Below are 6 crystals with the spinel structure that contain selenium with their minimum optical phonon frequency and lattice parameter a, as calculated in UPET with PET-OMAD-S.

```
crystal,min. optical phonon at Γ (cm⁻¹),a (Å)
Zr2CuSe4,67,10.784
ZnAl2Se4,80,10.552
CaCo2Se4,70,10.500
Al2CdSe4,70,10.814
CaY2Se4,41,11.854
HgAl2Se4,55,10.839
```

On the whole, the lattice parameter a and the minimum optical phonon frequency move in opposite directions: a larger lattice parameter a tends to come with a lower minimum optical phonon frequency. ZnAl2Se4 and CaCo2Se4 go the other way. Although the lattice parameter a of ZnAl2Se4 (10.552 Å) is larger than that of CaCo2Se4 (10.500 Å), the minimum optical phonon frequency of ZnAl2Se4 (80 cm⁻¹) is higher than that of CaCo2Se4 (70 cm⁻¹). The minimum optical phonon frequency ranges from 41 cm⁻¹ for CaY2Se4 up to 80 cm⁻¹ for ZnAl2Se4.